Computed mean nearest-neighbour distance and surface energy across films with (110) faces

The table below lists the mean nearest-neighbour distance and surface energy of 11 films with (110) faces. I calculate all values with MACE-MPA-0 in MACE 0.3.16.

```
crystal	crystal structure	film	mean nearest-neighbour distance (Å)	surface energy (J/m²)
CdTe(110)	rock salt	10.7 Å	2.97	0.294
NbAs(110)	I4_1md	3.6 Å	2.57	1.477
TiVSi4(110)	F222	4.1 Å	2.50	1.813
Fe3Co2Ni(110)	P4/mmm	4.0 Å	2.37	2.049
CoNiPt2(110)	Pmmm	6.4 Å	2.61	1.737
YRh(110)	CsCl type	9.6 Å	2.90	1.109
AlCo(110)	CsCl type	18.1 Å	2.45	2.105
CrCo(110)	P4/mmm	3.5 Å	2.37	2.600
In(110)	bcc	13.4 Å	3.26	0.324
YInN2(110)	P4/mmm	9.5 Å	2.35	0.805
LiHg(110)	CsCl type	11.5 Å	2.87	0.514
```

The mean nearest-neighbour distance ranges from 2.35 Å for YInN2(110) up to 3.26 Å for In(110). As a rule, though not a strict one, a crystal with a larger mean nearest-neighbour distance has a lower surface energy.

TiVSi4(110) and YInN2(110) go against this: TiVSi4(110) has the larger mean nearest-neighbour distance (2.50 Å against 2.35 Å), yet its surface energy is higher, 1.813 J/m² against 0.805 J/m². CrCo(110) has a surface energy of 2.600 J/m² and YInN2(110) one of 0.805 J/m², although their mean nearest-neighbour distance is almost the same (2.37 Å and 2.35 Å).